## Crystals that contain arsenic: effective electron mass and static permittivity

For 8 crystals that contain arsenic, effective electron mass and static permittivity as calculated with r2SCAN+D3(BJ)-ATM using the unnamed plane-wave code.

| crystal | electron mass (mₑ) | static relative permittivity |
|---|---|---|
| Ca2AsH3O6 (P-62m) | 0.6 | 30 |
| CaInAsO (P6_3mc) | 0.2 | 15 |
| CaGaAsO (P6_3mc) | 0.3 | 13 |
| SrCa2As2 (P-3m1) | 0.7 | 13 |
| AlGa2As2P (P3m1) | 0.1 | 12 |
| Ag2AsPN4 (I-4) | 0.3 | 11 |
| CaAlAsO (P6_3mc) | 0.3 | 11 |
| Al3AsP2 (P3m1) | 0.3 | 10 |

The highest static permittivity belongs to Ca2AsH3O6 at 30, the lowest static permittivity to Al3AsP2 at 10. Between effective electron mass and static permittivity there is no clear trend in these data. 4 crystals contain oxygen. Their mean static permittivity is 17, that of the others 12.